None of the values below were measured. The formation energy and volume per atom of these 12 crystals that contain copper were calculated with PBEsol in GPAW.

| crystal | structure | formation energy (eV/atom) | volume per atom (Å³) |
|---|---|---|---|
| NiCu2 | fluorite | 0.497 | 13.155 |
| TiNb2Cu6Pt | P4mm | −0.082 | 13.447 |
| GaCu | CsCl type | −0.008 | 13.584 |
| Al6CoCu4Ru | P2/m | −0.209 | 13.591 |
| CuW | P4/nmm | 0.346 | 13.882 |
| CuPt3 | P-6m2 | −0.033 | 14.333 |
| Mg2ZnCu3S6 | P2/m | −0.629 | 15.612 |
| NiCuSn2 | P-3m1 | −0.195 | 17.429 |
| Cs2CuAsF6 | P4/mmm | −2.090 | 17.556 |
| Rb2Ti2Cu2PN3 | Fmm2 | −0.615 | 18.287 |
| AlCuTe2 | R3m | −0.233 | 26.953 |
| SrMgCuBi2 | P3m1 | −0.315 | 28.602 |

Looking at formation energy alone, NiCu2 leads with 0.497 eV/atom, and Cs2CuAsF6 trails with −2.090 eV/atom. By and large, the larger the volume per atom, the lower the formation energy. The tendency has exceptions, among them CuW and TiNb2Cu6Pt. Although the volume per atom of CuW is larger, at 13.882 Å³ against 13.447 Å³, its formation energy is higher: 0.346 eV/atom against −0.082 eV/atom. The comparison of AlCuTe2 with Mg2ZnCu3S6 runs against the trend as well. Although AlCuTe2 has the larger volume per atom (26.953 Å³ versus 15.612 Å³), the formation energy of AlCuTe2, at −0.233 eV/atom, is higher than the −0.629 eV/atom found for Mg2ZnCu3S6. NiCuSn2 and Cs2CuAsF6 have nearly the same volume per atom, 17.429 Å³ and 17.556 Å³, but clearly different formation energies: −0.195 eV/atom and −2.090 eV/atom.